Table contents: band gaps of 9 crystals of two elements, from HSE03 calculations performed with the unnamed code. All structures had been relaxed with PBEsol prior to these calculations. Mean atomic masses are derived from the formulae and do not result from the calculations.

| crystal | structure | band gap (eV) | mean atomic mass (u) |
|---|---|---|---|
| Si3Ge | P-4m2 | 0.76 | 39.2 |
| HfS2 | Pca2_1 | 1.72 | 80.9 |
| Al2O3 | R-3c | 7.73 | 20.4 |
| Nb2O5 | Cmmm | 2.64 | 38.0 |
| Co3O4 | Fd-3m | 2.88 | 34.4 |
| NbO2 | I4/mmm | 0.00 | 41.6 |
| GaP | zinc blende | 2.09 | 50.3 |
| ZrO2 | I4/m | 5.24 | 41.1 |
| PdSe | NiAs type | 0.00 | 92.7 |

A higher mean atomic mass is mostly accompanied by a smaller band gap. Compared with NbO2, HfS2 has a higher mean atomic mass (80.9 u against 41.6 u), while its band gap is larger (1.72 eV against 0.00 eV). Despite similar mean atomic mass (41.6 u for NbO2, 41.1 u for ZrO2), the band gap differs markedly: 0.00 eV against 5.24 eV. The 5 crystals that contain oxygen have a mean band gap of 3.70 eV, against 1.14 eV for the remainder.